**Basal-plane product of resistivity and mean free path, mean nearest-neighbour distance and basal-plane Drude plasma energy, crystals of two elements**

Table lists 8 crystals of two elements with basal-plane product of resistivity and mean free path, mean nearest-neighbour distance and basal-plane Drude plasma energy, calculated with PBE in VASP. Mean atomic mass: taken from the formula, not computed.

```
crystal         basal-plane product of resistivity and mean free path (×10⁻¹⁶ Ω m²)  mean atomic mass (u)  mean nearest-neighbour distance (Å)  basal-plane Drude plasma energy (eV)
In3Ni (P4/mmm)                                                                  9.4                 100.8                                 2.85                                 7.115
NbMo2 (I4/mmm)                                                                  7.9                  94.9                                 2.76                                 7.452
TaAl2 (P6/mmm)                                                                 11.7                  78.3                                 2.66                                 4.645
Ni3Pd (P-6m2)                                                                   5.2                  70.6                                 2.50                                 5.944
LaAl4 (I4/mmm)                                                                 14.6                  49.4                                 2.76                                 4.872
Ti2N (rutile)                                                                  20.4                  36.6                                 2.08                                 3.054
Al3Cu (R-3m)                                                                    6.6                  36.1                                 2.67                                 9.611
Al3Co (R-3m)                                                                    9.2                  35.0                                 2.54                                 6.368
```

Where the basal-plane product of resistivity and mean free path is larger, the basal-plane Drude plasma energy is mostly lower. Counterexample: basal-plane product of resistivity and mean free path of In3Ni is larger than that of Ni3Pd (9.4 ×10⁻¹⁶ Ω m², 5.2 ×10⁻¹⁶ Ω m²), yet the basal-plane Drude plasma energy of In3Ni is higher (7.115 eV, 5.944 eV). Range of basal-plane Drude plasma energy: from 3.054 eV for Ti2N to 9.611 eV for Al3Cu.